This table lists the volume per atom and electronic permittivity of 18 crystals of three elements. All values were calculated with PBEsol in the unnamed plane-wave code.

| crystal | structure | volume per atom (Å³) | electronic relative permittivity |
|---|---|---|---|
| Zr5HfN8 | I-4 | 15.5 | 7.3 |
| ZrSnO3 | P4mm | 14.2 | 6.5 |
| Na2SeO4 | Fddd | 14.0 | 2.5 |
| Al5GaAs6 | Pmm2 | 22.8 | 10.1 |
| AlGa7N8 | P-4m2 | 11.3 | 5.8 |
| TiSiO4 | P2_1/c | 9.0 | 5.9 |
| MgCdTe2 | P-4m2 | 33.7 | 7.0 |
| ScBN2 | Pmc2_1 | 9.5 | 7.4 |
| Al5InP6 | C222 | 21.2 | 8.7 |
| BeCd3S4 | I-42m | 21.5 | 6.2 |
| CuBSe2 | I-42d | 16.5 | 10.0 |
| Sr4TeS3 | Pm-3m | 29.2 | 5.2 |
| BC2N | P222_1 | 5.8 | 5.7 |
| MgSiN2 | Pna2_1 | 10.7 | 4.4 |
| Si4SnC5 | I-4 | 11.3 | 7.8 |
| RbLaS2 | R-3m | 29.7 | 4.8 |
| Ge3SnO8 | C2 | 15.4 | 3.2 |
| AlI3O9 | P6_3 | 13.7 | 4.5 |

- The highest electronic permittivity here is that of Al5GaAs6, 10.1, and the lowest is that of Na2SeO4, 2.5.
- In this table the electronic permittivity and the volume per atom show no clear relation.
- Averaging the electronic permittivity over the 5 crystals that contain oxygen gives 4.5. The same average over the other crystals gives 7.0.